### Computed distance to the site's neighbours, density of states near the Fermi level and change in volume per atom of point defects in crystals that contain nitrogen

The table lists the distance to the site's neighbours, density of states near the Fermi level and change in volume per atom of 13 point defects in crystals that contain nitrogen. All values were calculated with PBE in VASP 6.6.1.

```
crystal	crystal structure	defect	mean distance to neighbours (Å)	DOS within 0.4 eV of the Fermi level (states/eV per atom)	change in volume (%)
ZrN	rock salt	25% C	2.3122	0.294	1.83
Hf6CN5	P-3m1	S-doped, cell of 36 atoms	2.4987	0.277	2.64
Zr4HfN5	R-3m	20% O	2.3507	0.349	0.19
NbMoN2	P6_3/mmc	Bi-doped, cell of 32 atoms	2.5026	0.324	3.25
Hf4CN3	Pm-3m	Ta-doped, cell of 32 atoms	2.2713	0.286	-0.62
AlGa5PN5	P3m1	6.67% O	2.0847	0.101	1.30
TiMo3CN3	P3m1	25% F	2.4579	0.480	4.66
Ga2AsN	P3m1	8.33% Ge	2.3742	0.127	-0.35
Zr4C3N	R-3m	16.7% B	2.4143	0.208	1.32
MoN	P6_3/mmc	Bi-doped, cell of 32 atoms	2.4368	0.434	3.82
ZrHfN2	P3m1	16.7% Ti	2.2056	0.341	-1.69
W4MoN5	Amm2	20% S	2.6222	0.501	12.01
ScN	rock salt	25% C	2.2797	0.252	2.76
```

Crystals with a larger distance to the site's neighbours mostly have a larger change in volume per atom as well. There are exceptions. Ga2AsN with 8.33% Ge is an exception. Its distance to the site's neighbours is larger than that of ScN with 25% C (2.3742 Å against 2.2797 Å). Yet its change in volume per atom is smaller: -0.35 % against 2.76 %. Mean change in volume per atom: 5.93 % for the 4 crystals that contain molybdenum, 0.82 % for the others.